## A look at density of states near the Fermi level, Fermi velocity, degree of spin polarisation near the Fermi level and maximum atomic spin moment in crystals of space group P3m1

Each of the 7 crystals of space group P3m1 in this table comes with its density of states near the Fermi level, Fermi velocity, degree of spin polarisation near the Fermi level and maximum atomic spin moment, as calculated with LAK in VASP 6.6.1. For the geometry, an earlier relaxation with PBE was used.

| crystal | DOS within 0.2 eV of the Fermi level (states/eV per atom) | mean Fermi velocity (×10⁵ m/s) | degree of spin polarisation (%) | max. spin moment of an atom (μB) |
|---|---|---|---|---|
| MnGeN2 | 0.3 | 2.8 | 34.3 | 4.0 |
| Fe2CoNi | 0.7 | 3.3 | 66.9 | 2.9 |
| AlCo2Cu | 0.5 | 3.5 | 42.0 | 2.0 |
| Fe2NiCu | 0.6 | 3.7 | 61.1 | 2.9 |
| CoNiCu | 0.7 | 4.1 | 62.4 | 2.0 |
| NiCuRh | 0.5 | 5.8 | 26.2 | 1.0 |
| VPbSbN | 0.4 | 8.1 | 14.3 | 1.6 |

Fe2CoNi has the highest degree of spin polarisation near the Fermi level in the table, at 66.9 %, and VPbSbN the lowest, at 14.3 %. A higher degree of spin polarisation near the Fermi level mostly comes with a higher density of states near the Fermi level. MnGeN2 and NiCuRh go against this trend. MnGeN2 has the higher degree of spin polarisation near the Fermi level (34.3 % against 26.2 %), yet its density of states near the Fermi level is lower, at 0.3 states/eV per atom against 0.5 states/eV per atom. The 4 crystals that contain nickel have a mean degree of spin polarisation near the Fermi level of 54.1 %, compared with 30.2 % for the rest.